### Work function and density of states near the Fermi level of films that contain nitrogen

The 10 films that contain nitrogen in the table are listed with their work function and density of states near the Fermi level. These were obtained from calculations with WC in SIESTA. The structures used here are those relaxed with PBEsol.

| crystal | crystal structure | film | work function (eV) | DOS within 0.2 eV of the Fermi level (states/eV per atom) |
|---|---|---|---|---|
| Mo2N(10-11) | R-3m | 9.8 Å | 3.703 | 0.66 |
| Ti2CN(11-20) | R-3m | 6.0 Å | 3.415 | 0.57 |
| TaN(11-20) | WC type | 7.3 Å | 4.083 | 0.52 |
| Ti4CN3(110) | P4/mmm | 4.2 Å | 2.871 | 0.45 |
| Zr2Ti2CN3(11-20) | R3m | 6.3 Å | 2.866 | 0.42 |
| TiN(001) | rock salt | 10.5 Å | 2.756 | 0.41 |
| TaWN2(100) | Pmn2_1 | 7.6 Å | 3.614 | 0.40 |
| HfTi2N3(110) | I4/mmm | 6.5 Å | 2.492 | 0.36 |
| ZrN(001) | rock salt | 11.4 Å | 2.237 | 0.33 |
| Ti3CN2(001) | Immm | 4.5 Å | 2.867 | 0.30 |

In most cases, a crystal whose work function is larger also has a higher density of states near the Fermi level. TaWN2(100) and Ti4CN3(110) run against this tendency. TaWN2(100) has the larger work function, 3.614 eV against 2.871 eV, but its density of states near the Fermi level, 0.40 states/eV per atom, is lower than the 0.45 states/eV per atom of Ti4CN3(110). In the table, TaN(11-20) has the largest work function, at 4.083 eV, and ZrN(001) has the smallest work function, at 2.237 eV.